**Formation energy, band gap, density and effective hole mass calculated for crystals of 5 elements**

The table below gives the formation energy, band gap, density and effective hole mass for 14 crystals of 5 elements. All values were obtained from PBEsol calculations carried out in VASP.

```
crystal        structure  formation energy (eV/atom)  band gap (eV)  density (g/cm³)  hole mass (mₑ)
CsRb3CuIrC4         P3m1                        0.24          0.750            4.404           0.602
Li3AlGaInO6           Cm                       -2.20          3.342            4.867           1.206
MgZnCd2S2O2         Amm2                       -1.18          1.064            4.525           0.419
LaScAlBiO6           I-4                       -2.90          2.329            7.266           1.199
Mg5Zn3TeSeS6          Cm                       -1.07          1.287            3.268           0.474
ZrHfSnPbO6          Imm2                       -2.58          1.504            8.122           0.594
Mg2Ag4SiGeTe8         C2                       -0.22          0.357            5.415           0.155
SrLi2TaNbO7         I4mm                       -2.84          1.587            5.745           1.553
SrLiAl2InP4        P-42m                       -0.50          0.906            3.073           1.446
Cd4SiGe3As4P4         P1                       -0.09          0.450            5.002           0.093
BaZrSnPbO6          Pmm2                       -2.46          3.081            7.610           0.701
ScAl2Ga2InN6          Cm                       -0.94          1.998            4.972           1.411
Al2Ga5InSb2P6       Fmm2                       -0.31          0.620            4.326           0.182
ScAl2GaIn2N6          Cm                       -0.85          1.601            5.221           1.978
```

Of all entries, the effective hole mass is largest for ScAl2GaIn2N6, at 1.978 mₑ, and smallest for Cd4SiGe3As4P4, at 0.093 mₑ. In general, the effective hole mass increases with the band gap, so that a larger band gap mostly goes along with a larger effective hole mass.

Comparing Li3AlGaInO6 and ScAl2GaIn2N6 shows a deviation from this behaviour, since Li3AlGaInO6 combines a larger band gap (3.342 eV against 1.601 eV) with an effective hole mass that is smaller (1.206 mₑ against 1.978 mₑ). A similar inversion also appears for BaZrSnPbO6 relative to SrLi2TaNbO7: its band gap is larger (3.081 eV against 1.587 eV), while its effective hole mass of 0.701 mₑ is smaller than the value of 1.553 mₑ obtained for SrLi2TaNbO7. Averaged over the 3 crystals that contain scandium, the effective hole mass is 1.529 mₑ, against 0.675 mₑ for the others.